For 10 crystals of four elements, we calculated the volume per atom and density with PBE, using GPAW 26.7.0, and gathered the results in the table. Mean atomic masses need no calculations of this kind, since the formula fixes them.

```
crystal             volume per atom (Å³)  density (g/cm³)  mean atomic mass (u)
Li2Al2SeS3 (Pm)                    21.32            2.366                  30.4
KSnPBr2 (P-6m2)                    33.65            3.441                  69.7
KBa2AsBr2 (P-6m2)                  39.44            3.849                  91.4
Cs2NaAgF6 (I4/mmm)                 19.04            4.452                  51.1
YAl2InN4 (P3m1)                    13.81            4.714                  39.2
Cd4Te2SeS (Pmm2)                   31.59            5.360                 102.0
Ta2Ag2P3Cl3 (Amm2)                 19.82            6.509                  77.7
Cu12SiGeSn2 (Fmm2)                 13.65            8.366                  68.8
NiCu3Ag2Sn2 (Pm)                   15.93            9.153                  87.8
TaNb2CO2 (Cm)                      11.34           10.025                  68.5
```

- A larger volume per atom mostly comes with a lower density.
- Compare KBa2AsBr2 with Li2Al2SeS3. KBa2AsBr2 has a larger volume per atom, 39.44 Å³ against 21.32 Å³, and still its density, at 3.849 g/cm³, is higher than that of Li2Al2SeS3, at 2.366 g/cm³.
- Why is KBa2AsBr2 denser than Li2Al2SeS3 when its atoms take up more space? The heavier average mass of its atoms, 91.4 u against 30.4 u, explains it. Density is simply mean atomic mass divided by volume per atom, and here the mass wins.
- The same thing happens with Cd4Te2SeS and Cs2NaAgF6. With 31.59 Å³, Cd4Te2SeS has the larger volume per atom of the two (Cs2NaAgF6 has 19.04 Å³), and still its density is higher, at 5.360 g/cm³ against 4.452 g/cm³ for Cs2NaAgF6.
- At first glance Cd4Te2SeS should be the less dense crystal, since its volume per atom is larger than that of Cs2NaAgF6. But its atoms are heavier on average: 102.0 u compared with 51.1 u. Because density is mean atomic mass over volume per atom, that difference in mass is what puts Cd4Te2SeS ahead.
- The volume per atom barely differs between YAl2InN4 (13.81 Å³) and Cu12SiGeSn2 (13.65 Å³), but the density clearly does, at 4.714 g/cm³ and 8.366 g/cm³.
- KBa2AsBr2 has the largest volume per atom in the table, at 39.44 Å³, and TaNb2CO2 the smallest, at 11.34 Å³.